The elastic constant C33, minimum direct gap and maximum zone-centre phonon frequency without LO shift of 8 crystals of three elements are collected here. Each value is the result of a calculation with BEEF-vdW in VASP.

```
crystal            C33 (GPa)  minimum direct gap (eV)  max. phonon at Γ, no LO shift (cm⁻¹)
ScAuO2 (R-3m)          321.9                    2.232                                 618.2
Sr2SiO4 (I4/mmm)       217.8                    4.654                                 582.6
Sr2PbO4 (I4/mmm)       186.2                    1.513                                 582.2
HfSiS4 (I4_1/amd)      222.5                    1.931                                 564.1
NaBeBi (P6_3/mmc)       31.9                    0.703                                 471.2
LiGaS2 (I-42d)          65.8                    2.997                                 404.4
Sb2SeO2 (I4/mmm)       111.1                    1.153                                 396.5
ScAuTe2 (R-3m)         147.7                    0.767                                 229.6
```

The maximum zone-centre phonon frequency without LO shift mostly follows the elastic constant C33. A higher elastic constant C33 usually comes with a higher maximum zone-centre phonon frequency without LO shift. ScAuTe2 and NaBeBi go against this. Although ScAuTe2 has the higher elastic constant C33 of the two (147.7 GPa and 31.9 GPa), its maximum zone-centre phonon frequency without LO shift of 229.6 cm⁻¹ is lower than the 471.2 cm⁻¹ of NaBeBi.